Mean nearest-neighbour distance, density and formation energy of crystals that contain carbon

The table holds calculated mean nearest-neighbour distance, density and formation energy. It covers 16 crystals that contain carbon. The calculations used PBE in CP2K 2026.2.

```json
[
  {"crystal": "GeSn2C (P6_3mc)", "mean nearest-neighbour distance (Å)": 2.370, "density (g/cm³)": 5.8, "formation energy (eV/atom)": 0.72},
  {"crystal": "Hf2WCN2 (P3m1)", "mean nearest-neighbour distance (Å)": 2.227, "density (g/cm³)": 14.1, "formation energy (eV/atom)": -0.95},
  {"crystal": "Hf4CN3 (C2/m)", "mean nearest-neighbour distance (Å)": 2.258, "density (g/cm³)": 13.5, "formation energy (eV/atom)": -1.72},
  {"crystal": "GeSiC2 (P-4m2)", "mean nearest-neighbour distance (Å)": 1.927, "density (g/cm³)": 4.6, "formation energy (eV/atom)": 0.11},
  {"crystal": "Zr4Al2CN (P-3m1)", "mean nearest-neighbour distance (Å)": 2.462, "density (g/cm³)": 5.5, "formation energy (eV/atom)": -0.94},
  {"crystal": "HfTaC2 (P6_3mc)", "mean nearest-neighbour distance (Å)": 2.057, "density (g/cm³)": 11.0, "formation energy (eV/atom)": -0.39},
  {"crystal": "TiTa2VC4 (P2/m)", "mean nearest-neighbour distance (Å)": 2.169, "density (g/cm³)": 10.2, "formation energy (eV/atom)": -0.74},
  {"crystal": "Hf5P4C (R-3m)", "mean nearest-neighbour distance (Å)": 2.529, "density (g/cm³)": 10.2, "formation energy (eV/atom)": -1.23},
  {"crystal": "Ta2Nb3VC6 (C2/m)", "mean nearest-neighbour distance (Å)": 2.187, "density (g/cm³)": 9.6, "formation energy (eV/atom)": -0.61},
  {"crystal": "TiTaC (R3m)", "mean nearest-neighbour distance (Å)": 2.132, "density (g/cm³)": 9.8, "formation energy (eV/atom)": -0.64},
  {"crystal": "Si5Ge2C3 (I-4m2)", "mean nearest-neighbour distance (Å)": 2.034, "density (g/cm³)": 3.8, "formation energy (eV/atom)": 0.24},
  {"crystal": "Y2HfTiC8 (Pmmm)", "mean nearest-neighbour distance (Å)": 1.872, "density (g/cm³)": 6.9, "formation energy (eV/atom)": 0.18},
  {"crystal": "Ta4VC5 (C2/m)", "mean nearest-neighbour distance (Å)": 2.165, "density (g/cm³)": 12.9, "formation energy (eV/atom)": -0.66},
  {"crystal": "Si3Ge2Sn3PbC3 (Cm)", "mean nearest-neighbour distance (Å)": 2.155, "density (g/cm³)": 5.6, "formation energy (eV/atom)": 0.58},
  {"crystal": "Hf2Ta2NbC5 (Imm2)", "mean nearest-neighbour distance (Å)": 2.246, "density (g/cm³)": 12.4, "formation energy (eV/atom)": -0.87},
  {"crystal": "Si5SnC6 (P31m)", "mean nearest-neighbour distance (Å)": 1.915, "density (g/cm³)": 4.0, "formation energy (eV/atom)": -0.04}
]
```

The density ranges from 3.8 g/cm³ for Si5Ge2C3 to 14.1 g/cm³ for Hf2WCN2. In most cases a higher formation energy goes with a lower density. This is a tendency, not a law. Compare HfTaC2 and Zr4Al2CN. The formation energy of HfTaC2 is higher: −0.39 eV/atom against −0.94 eV/atom. But its density is higher: 11.0 g/cm³ against 5.5 g/cm³.

PBE usually gives volumes slightly larger than measured. Densities are therefore slightly too low.